### Crystals that contain tellurium: maximum atomic spin moments

The calculations used LDA as implemented in SIESTA. They were carried out for 6 crystals that contain tellurium. The table gives the resulting maximum atomic spin moments. The crystal structures had been relaxed with r2SCAN+rVV10 before these calculations. Unlike the other columns, the mean atomic mass is fixed by the formula.

\begin{tabular}{lrrr}
\hline
crystal & structure & max. spin moment of an atom (μB) & mean atomic mass (u) \\
\hline
ReW3Te4Se4 & P3m1 & 0.000 & 130.33 \\
MnTe2 & P6\_3mc & 3.171 & 103.38 \\
VTe2 & P6\_3mc & 1.075 & 102.05 \\
ReWTe4 & P-3m1 & 0.000 & 146.74 \\
ReWTe4 & P-6m2 & 0.125 & 146.74 \\
CrSiTe3 & R-3 & 3.116 & 92.58 \\
\hline
\end{tabular}

The mean atomic mass and the maximum atomic spin moment tend to move in opposite directions. This holds for most entries. Compare ReWTe4 (P-6m2) with ReW3Te4Se4. ReWTe4 (P-6m2) has the higher mean atomic mass of the two, 146.74 u against 130.33 u. Its maximum atomic spin moment is still larger, 0.125 μB against 0.000 μB. This pair is an exception. The 3 crystals that contain rhenium have a mean maximum atomic spin moment of 0.042 μB. The others have a mean of 2.454 μB.